# Maximum atomic spin moment and formation energy calculated for crystals of space group C2

Using VASP 6.6.1 with PBE+U, we computed the maximum atomic spin moment and formation energy of 14 crystals of space group C2. The results are listed in the table. The mean atomic mass in the table was not a result of the calculations but followed directly from the formula of each crystal.

```
crystal       max. spin moment of an atom (μB)  formation energy (eV/atom)  mean atomic mass (u)
Na3GdI6                                   6.87                      -1.560                  98.8
Ca4MnFe8O17                               4.54                      -2.181                  31.1
Ba4Fe6ReO16                               4.19                      -2.254                  49.1
La8Cr2Ni2O17                              2.93                      -3.218                  55.3
Mn9ZnCo2O16                               4.55                      -1.932                  33.3
Cr4OF11                                   2.91                      -2.888                  27.1
V4FeCuO12                                 4.31                      -2.093                  28.6
Li5Fe2Ni5O12                              4.23                      -1.609                  26.3
CaCr2F10                                  2.02                      -3.036                  25.7
Li5VSi2O8                                 1.88                      -2.758                  16.9
Ba6Y2Cr4O15                               2.88                      -2.898                  53.7
CsNiSi3O8                                 2.16                      -2.689                  31.1
Cr3AlFe2O8                                3.71                      -2.359                  30.2
CrAgAs2O7                                 2.95                      -1.619                  38.3
```

When the crystals were compared, those with a larger maximum atomic spin moment mostly also had a higher formation energy. The trend was broken by La8Cr2Ni2O17 and Li5VSi2O8: although the maximum atomic spin moment of La8Cr2Ni2O17 (2.93 μB) was larger than that of Li5VSi2O8 (1.88 μB), its formation energy (-3.218 eV/atom) was lower than that of Li5VSi2O8 (-2.758 eV/atom). Ca4MnFe8O17 and CrAgAs2O7 likewise went against the tendency. In our results Ca4MnFe8O17 showed the larger maximum atomic spin moment (4.54 μB versus 2.95 μB) together with a lower formation energy (-2.181 eV/atom versus -1.619 eV/atom). Of all the crystals in the table, Na3GdI6 had the largest maximum atomic spin moment (6.87 μB), and Li5VSi2O8 had the smallest maximum atomic spin moment (1.88 μB).